# Calculated density and volume per atom: crystals of space group R-3m

Each row is one of 10 crystals of space group R-3m, with its density and volume per atom as calculated with PET-OMAD-S in UPET 0.3.1.

```
crystal   density (g/cm³)  volume per atom (Å³)
In6As                 5.5                 32.74
CuBiTe2               8.6                 25.57
SrCa4S5               2.9                 23.15
Ni3Pb2O2              9.5                 15.54
PtRh                 17.4                 14.20
NaYO2                 4.4                 13.69
W2N                  17.8                 11.87
LiMoC2                5.2                 10.14
Nb3Ru2N5              9.1                 10.09
B6As                  3.6                  9.19
```

Nothing in the table has a density above that of W2N, 17.8 g/cm³, or below that of SrCa4S5, 2.9 g/cm³. Sorting these crystals by density tells us nothing clear about their volume per atom. Density is the mean atomic mass divided by the volume per atom. With the mass in u and the volume in Å³, multiply by 1.6605 to get g/cm³.